### The densities of crystals of space group P4mm that contain germanium from calculation

The 9 crystals of space group P4mm that contain germanium in the table were treated with LAK in VASP 6.6.1, and their densities are given as calculated. The mean atomic mass is not a calculated result but follows directly from the chemical formula.

```json
[
  {"crystal": "Ni2Ir2SiGe", "mean atomic mass (u)": 100.4, "density (g/cm³)": 12.69},
  {"crystal": "IrRuSiGe", "mean atomic mass (u)": 98.5, "density (g/cm³)": 11.80},
  {"crystal": "TaV2MoGe2", "mean atomic mass (u)": 87.3, "density (g/cm³)": 9.43},
  {"crystal": "Ni2Ru2SiGe", "mean atomic mass (u)": 70.0, "density (g/cm³)": 8.77},
  {"crystal": "W2Mo2Si7Ge", "mean atomic mass (u)": 69.1, "density (g/cm³)": 8.34},
  {"crystal": "Ta2Mo2Si7Ge", "mean atomic mass (u)": 68.6, "density (g/cm³)": 7.94},
  {"crystal": "CoPdSiGe", "mean atomic mass (u)": 66.5, "density (g/cm³)": 8.01},
  {"crystal": "Ca2LaGeP", "mean atomic mass (u)": 64.5, "density (g/cm³)": 3.17},
  {"crystal": "Ti2GePbO6", "mean atomic mass (u)": 47.2, "density (g/cm³)": 5.66}
]
```

Ordered by density, the crystals fall roughly into the same order of mean atomic mass. One departure from this trend concerns CoPdSiGe and Ta2Mo2Si7Ge. Although the density of CoPdSiGe is higher (8.01 g/cm³ versus 7.94 g/cm³), its mean atomic mass is lower (66.5 u versus 68.6 u). Density follows directly from two quantities: the mean atomic mass and the volume per atom. Their ratio, in u per Å³, times 1.6605 gives g/cm³.